### Computed work function, surface energy and mean nearest-neighbour distance for films with (10-10) faces

Below are the calculated work function, surface energy and mean nearest-neighbour distance of 8 films with (10-10) faces. All values come from r2SCAN calculations in the unnamed code.

```
crystal             crystal structure    film  work function (eV)  surface energy (J/m²)  mean nearest-neighbour distance (Å)
Al5W(10-10)                    P6_322  12.8 Å                4.15                  2.220                                 2.68
CdCN2(10-10)                     R-3m   4.1 Å                5.37                  1.035                                 1.47
ZrHfC2(10-10)                    R-3m   5.7 Å                3.94                  3.957                                 2.13
ThAlRh(10-10)                   P-62m   6.1 Å                2.77                  1.510                                 2.68
NbAl5(10-10)                   P6_322  13.0 Å                3.95                  1.803                                 2.73
Y(10-10)                          hcp   9.3 Å                3.37                  1.042                                 3.48
Ti2O(10-10)                 CdI2 type  12.9 Å                3.79                  2.953                                 2.09
Si3Ge6SnPb2(10-10)               P31m  18.7 Å                4.13                  0.618                                 2.50
```

The surface energy ranges from 0.618 J/m² for Si3Ge6SnPb2(10-10) to 3.957 J/m² for ZrHfC2(10-10). Within this set, knowing the surface energy of a crystal says little about its work function. With nearly equal surface energy, 1.035 J/m² for CdCN2(10-10) and 1.042 J/m² for Y(10-10), the two crystals still differ clearly in work function, 5.37 eV compared with 3.37 eV.